The following data cover 11 crystals of three elements. Their minimum optical phonon frequency and volume per atom were calculated with PBEsol, using the unnamed code.

```
crystal   structure  min. optical phonon at Γ (cm⁻¹)  volume per atom (Å³)
In3SbAs2       P3m1                             31.8                 30.29
In8Ag3Au      Pm-3m                             50.7                 23.48
Cu2PdSn       P-6m2                             82.5                 16.42
Sc4InN5        C2/m                            128.3                 11.43
HfSn3O8        Cmmm                             93.8                 12.28
Sc2GaN3        P3m1                            111.7                 12.45
Zr2RuN3       P-3m1                            141.0                 10.87
Fe5Ni4Pt     P4/mmm                             60.2                 11.39
NaCdSi       P4/nmm                             84.2                 22.47
AgHgN         P-6m2                             51.7                 18.42
CsVBr3     P6_3/mmc                             31.2                 30.73
```

The highest minimum optical phonon frequency in the table belongs to Zr2RuN3, at 141.0 cm⁻¹, and the lowest to CsVBr3, at 31.2 cm⁻¹. There is a general tendency for a larger volume per atom to be accompanied by a lower minimum optical phonon frequency. Compare Sc2GaN3 with Fe5Ni4Pt: the volume per atom is 12.45 Å³ for Sc2GaN3 and 11.39 Å³ for Fe5Ni4Pt, so larger for Sc2GaN3, whereas the minimum optical phonon frequency of Sc2GaN3, 111.7 cm⁻¹, is higher than that of Fe5Ni4Pt, 60.2 cm⁻¹. Of the crystals listed, 4 contain nitrogen. Their mean minimum optical phonon frequency is 108.2 cm⁻¹, compared with 62.1 cm⁻¹ for the others. A nearly identical volume per atom need not mean a similar minimum optical phonon frequency, as Sc4InN5 (11.43 Å³, 128.3 cm⁻¹) and Fe5Ni4Pt (11.39 Å³, 60.2 cm⁻¹) show.